# Calculated densities of states near the Fermi level of crystals that contain iridium

The densities of states near the Fermi level were calculated for 10 crystals that contain iridium. The method is optB88-vdW. The program is CP2K 2026.2. The structures come from an earlier relaxation with r2SCAN. The mean atomic mass is not a calculated result. It follows from the formula.

| crystal | structure | DOS within 0.2 eV of the Fermi level (states/eV per atom) | mean atomic mass (u) |
|---|---|---|---|
| MgIr2Si | Heusler | 0.46 | 109.2 |
| Al2RhIr | P4/mmm | 0.28 | 87.3 |
| LaIrGe3 | I4mm | 0.28 | 109.8 |
| IrMo | P-3m1 | 0.95 | 144.1 |
| LaIrP | I4_1md | 0.64 | 120.7 |
| IrRu | P-3m1 | 0.89 | 146.6 |
| TiPtIr2Si4 | Pm | 0.48 | 92.5 |
| In2Ir | P4/mmm | 0.29 | 140.6 |
| Al3Ir | P6_3/mmc | 0.23 | 68.3 |
| In2Ir | antifluorite | 0.49 | 140.6 |

The density of states near the Fermi level ranges from 0.23 states/eV per atom for Al3Ir to 0.95 states/eV per atom for IrMo. Crystals with a higher mean atomic mass mostly have a higher density of states near the Fermi level. The tendency does not hold for LaIrGe3 and TiPtIr2Si4. The mean atomic mass of LaIrGe3 is higher (109.8 u, against 92.5 u for TiPtIr2Si4). Its density of states near the Fermi level is lower (0.28 states/eV per atom, against 0.48 states/eV per atom).